Results for films with (10-10) faces: mean nearest-neighbour distance, electron affinity and minimum direct gap

The table lists the mean nearest-neighbour distance, electron affinity and minimum direct gap of 9 films with (10-10) faces, calculated with LDA in VASP.

\begin{tabular}{lrrrrr}
\hline
crystal & crystal structure & film & mean nearest-neighbour distance (Å) & electron affinity (eV) & minimum direct gap (eV) \\
\hline
ScAlN2(10-10) & R-3m & 3.5 Å & 1.9351 & 2.98 & 1.8 \\
AlN(10-10) & wurtzite & 21.4 Å & 1.8549 & 3.08 & 2.9 \\
MgS(10-10) & P6\_3mc & 10.3 Å & 2.3617 & 3.84 & 2.5 \\
CdTe(10-10) & wurtzite & 7.9 Å & 2.7218 & 4.08 & 1.3 \\
InSb(10-10) & wurtzite & 11.8 Å & 2.7718 & 4.15 & 0.6 \\
GaAs(10-10) & wurtzite & 13.7 Å & 2.4040 & 4.18 & 0.8 \\
AlP(10-10) & wurtzite & 13.3 Å & 2.3214 & 4.20 & 1.8 \\
AlInS3(10-10) & P6\_3/mmc & 6.8 Å & 2.3606 & 5.10 & 1.0 \\
InN(10-10) & wurtzite & 12.2 Å & 2.0909 & 5.20 & 0.2 \\
\hline
\end{tabular}

A larger minimum direct gap mostly goes with a smaller electron affinity. AlP(10-10) departs from this trend: its minimum direct gap of 1.8 eV exceeds the 0.6 eV of InSb(10-10), yet its electron affinity of 4.20 eV is larger than the 4.15 eV of InSb(10-10). The electron affinity spans from 2.98 eV for ScAlN2(10-10) to 5.20 eV for InN(10-10). Averaged over the 3 crystals that contain indium, the electron affinity is 4.82 eV. The remaining crystals average 3.73 eV.